Data set of ionisation energy and minimum direct gap for films with (110) faces

Here you will find calculated values of the ionisation energy and minimum direct gap for 8 films with (110) faces. The calculations were done with r2SCAN in the unnamed code.

```
crystal        crystal structure                     film  ionisation energy (eV)  minimum direct gap (eV)
HgTe(110)            zinc blende                   14.0 Å                    5.07                    0.586
InSb(110)            zinc blende                   18.2 Å                    4.72                    0.636
Ge(110)                  diamond         18.3 Å, H-capped                    4.34                    1.036
InAs(110)            zinc blende                    6.6 Å                    5.13                    1.157
Mg5Zn2O7(110)                  –  10 Å, Zn at the surface                    5.90                    1.810
CdS(110)             zinc blende                   14.4 Å                    6.24                    1.864
BSbO4(110)              I4_1/amd                    8.9 Å                    8.50                    2.183
TiO2(110)                   C2/m                    3.6 Å                    7.85                    3.648
```

The highest ionisation energy in the table belongs to BSbO4(110), at 8.50 eV. The lowest belongs to Ge(110), at 4.34 eV. In most cases, a crystal whose minimum direct gap is larger also has an ionisation energy that is higher, although there are exceptions.

Not every pair follows the trend. Ge(110), whose minimum direct gap is larger than that of HgTe(110) (1.036 eV versus 0.586 eV), has an ionisation energy of 4.34 eV, which is lower than the 5.07 eV found for HgTe(110). Among the crystals, 3 contain oxygen. Their mean ionisation energy is 7.42 eV, compared with 5.10 eV for the others.